Effective electron mass and band gap across crystals that contain fluorine

The numbers below are calculated, not measured: effective electron mass and band gap for 8 crystals that contain fluorine, obtained with rev-vdW-DF2 in VASP 6.6.1.

```
crystal    structure  electron mass (mₑ)  band gap (eV)
ScInH2F2         R3m                 0.3           0.77
SnPbI2F2        P4mm                 0.4           1.57
K2CdBr2F2     P4/mmm                 0.4           2.78
SnH4N2F2        C2/m                 0.4           3.02
SF6            Im-3m                 1.0           5.71
BeGeF4          Pnma                 1.0           5.26
ZrSnF6          P2/c                 1.4           4.09
PF3             P6_3                 2.2           5.71
```

As a rough rule, crystals with a larger effective electron mass here also tend to have a larger band gap, though not in every case. ZrSnF6 and SF6 go against the trend. The effective electron mass is larger for ZrSnF6 (1.4 mₑ versus 1.0 mₑ), but the band gap of ZrSnF6 (4.09 eV) is smaller than that of SF6 (5.71 eV).